Calculated mean nearest-neighbour distance and density of 14 crystals of three elements. Method PBEsol, program VASP 6.6.1. Mean atomic mass: from the formula, not from the calculations.

```
crystal                mean nearest-neighbour distance (Å)  density (g/cm³)  mean atomic mass (u)
AgAu3Pb4 (R3m)                                       2.913             13.5                   191
Lu2Pd2Pb (P4/mbm)                                    2.835             12.3                   154
Ta2Nb4C3 (C2/m)                                      2.178             10.3                    86
TiCo6Mo (P-6m2)                                      2.435              9.4                    62
LaNiBi (half-Heusler)                                2.869              9.3                   136
MgInNi2 (I4/mmm)                                     2.641              7.5                    64
In5Te3S2 (I4/mmm)                                    2.844              6.4                   102
ZrSnO4 (I4_1md)                                      2.076              6.1                    46
YNbO4 (P-1)                                          1.981              5.6                    41
Ti3NbO8 (P-4m2)                                      1.922              5.1                    30
ScBAs2 (Amm2)                                        2.147              4.9                    51
YAl7N8 (Cmmm)                                        2.009              4.4                    24
Al5InN6 (Cm)                                         1.906              4.1                    28
Mg2AlIn (P2/m)                                       3.021              3.7                    48
```

AgAu3Pb4 has the highest density (13.5 g/cm³), and Mg2AlIn has the lowest density (3.7 g/cm³). Density and mean atomic mass tend to rise together in this table. Against the trend, TiCo6Mo has a higher density than In5Te3S2, 9.4 g/cm³ against 6.4 g/cm³, while its mean atomic mass of 62 u is lower than the 102 u of In5Te3S2. In5Te3S2 has heavier atoms than TiCo6Mo yet is less dense. The reason is the volume per atom, 26.56 Å³ against 10.99 Å³. Averaged over the 3 crystals that contain aluminium, density is 4.1 g/cm³. The remaining crystals average 8.2 g/cm³.